Elastic constant C12, transverse speed of sound, maximum zone-centre phonon frequency without LO shift and elastic constant C33 across crystals that contain zinc

The table below lists the elastic constant C12, transverse speed of sound, maximum zone-centre phonon frequency without LO shift and elastic constant C33 of 8 crystals that contain zinc, all calculated with PET-OMAD-S in UPET.

```json
[
  {"crystal": "ZnGeSb2", "structure": "I-42d", "C12 (GPa)": 39, "transverse speed of sound (km/s)": 2.10, "max. phonon at Γ, no LO shift (cm⁻¹)": 221.29, "C33 (GPa)": 71.48},
  {"crystal": "Zn3Te2S", "structure": "I-4m2", "C12 (GPa)": 22, "transverse speed of sound (km/s)": 2.23, "max. phonon at Γ, no LO shift (cm⁻¹)": 264.75, "C33 (GPa)": 77.66},
  {"crystal": "Zn2HgTe2Se", "structure": "P3m1", "C12 (GPa)": 35, "transverse speed of sound (km/s)": 1.72, "max. phonon at Γ, no LO shift (cm⁻¹)": 213.55, "C33 (GPa)": 87.83},
  {"crystal": "ZnPdF6", "structure": "R-3", "C12 (GPa)": 4, "transverse speed of sound (km/s)": 2.35, "max. phonon at Γ, no LO shift (cm⁻¹)": 570.09, "C33 (GPa)": 91.50},
  {"crystal": "Mg3Zn3TeS5", "structure": "P3m1", "C12 (GPa)": 48, "transverse speed of sound (km/s)": 2.44, "max. phonon at Γ, no LO shift (cm⁻¹)": 386.49, "C33 (GPa)": 99.68},
  {"crystal": "ZnS", "structure": "P6_3mc", "C12 (GPa)": 58, "transverse speed of sound (km/s)": 2.85, "max. phonon at Γ, no LO shift (cm⁻¹)": 335.76, "C33 (GPa)": 143.43},
  {"crystal": "MgZnAu6", "structure": "P4/mmm", "C12 (GPa)": 125, "transverse speed of sound (km/s)": 1.28, "max. phonon at Γ, no LO shift (cm⁻¹)": 233.00, "C33 (GPa)": 168.26},
  {"crystal": "ZnSiN2", "structure": "P3m1", "C12 (GPa)": 124, "transverse speed of sound (km/s)": 4.42, "max. phonon at Γ, no LO shift (cm⁻¹)": 1004.37, "C33 (GPa)": 386.90}
]
```

As a rule, though with exceptions, the transverse speed of sound is higher where the maximum zone-centre phonon frequency without LO shift is higher. This does not hold for ZnPdF6 and ZnS, though: the maximum zone-centre phonon frequency without LO shift of ZnPdF6 is higher (570.09 cm⁻¹ compared with 335.76 cm⁻¹), yet its transverse speed of sound is lower than that of ZnS (2.35 km/s compared with 2.85 km/s). ZnSiN2 has the highest maximum zone-centre phonon frequency without LO shift in the table at 1004.37 cm⁻¹, and Zn2HgTe2Se the lowest at 213.55 cm⁻¹.